Crystals of space group R32: mean nearest-neighbour distance and Grüneisen parameter

The table below gives the mean nearest-neighbour distance and Grüneisen parameter of 7 crystals of space group R32, calculated with PET-OMAD-S in UPET.

| crystal | mean nearest-neighbour distance (Å) | Grüneisen parameter at 300 K |
|---|---|---|
| TaNb2N3 | 2.212 | 1.66 |
| Ni3Se2 | 2.338 | 1.66 |
| TaV2N3 | 2.081 | 1.56 |
| Mo3PC2 | 2.242 | 1.49 |
| TaW2N3 | 2.190 | 2.00 |
| Mo3P2C | 2.338 | 1.57 |
| Ni3S2 | 2.218 | 1.51 |

Knowing the Grüneisen parameter of a crystal here tells you little about its mean nearest-neighbour distance.